For 10 crystals of space group I-4 that contain arsenic, the table gives the formation energy, net spin moment per atom and volume per atom as calculated with PBE in VASP. The formula gives the mean atomic mass directly, independent of the calculations.

| crystal | mean atomic mass (u) | formation energy (eV/atom) | net moment per atom (μB) | volume per atom (Å³) |
|---|---|---|---|---|
| Mn3Ge5As6 | 69.8 | 0.10 | 0.00 | 20.62 |
| Mn3Ge3Sn2As6 | 76.4 | 0.07 | 0.00 | 21.23 |
| MnCr2As | 58.5 | 0.00 | 0.23 | 12.92 |
| FeTc2As | 81.2 | -0.04 | 0.52 | 13.98 |
| Co2NiAs | 62.9 | -0.07 | 0.27 | 11.97 |
| Fe2PdAs | 73.3 | -0.08 | 1.17 | 13.83 |
| TaOsAs2O8 | 54.1 | -1.24 | 0.06 | 11.37 |
| LiNiAsO4 | 29.2 | -1.26 | 0.29 | 13.21 |
| LiFeAsO4 | 28.8 | -1.39 | 0.57 | 13.71 |
| LiMnAsO4 | 28.7 | -1.57 | 0.71 | 14.08 |

Splitting the table, we find a mean net spin moment per atom of 0.75 μB among the 3 crystals that contain iron and 0.22 μB among the remaining ones. Crystals with a larger net spin moment per atom mostly have a lower formation energy. The tendency fails for FeTc2As against TaOsAs2O8: the net spin moment per atom of FeTc2As is larger (0.52 μB versus 0.06 μB), and still its formation energy is higher (-0.04 eV/atom versus -1.24 eV/atom). We expect PBE to give slightly larger volumes than measurement, and hence slightly lower densities. We cannot tell from such calculations whether every crystal here can be made. A few of them exist only on paper.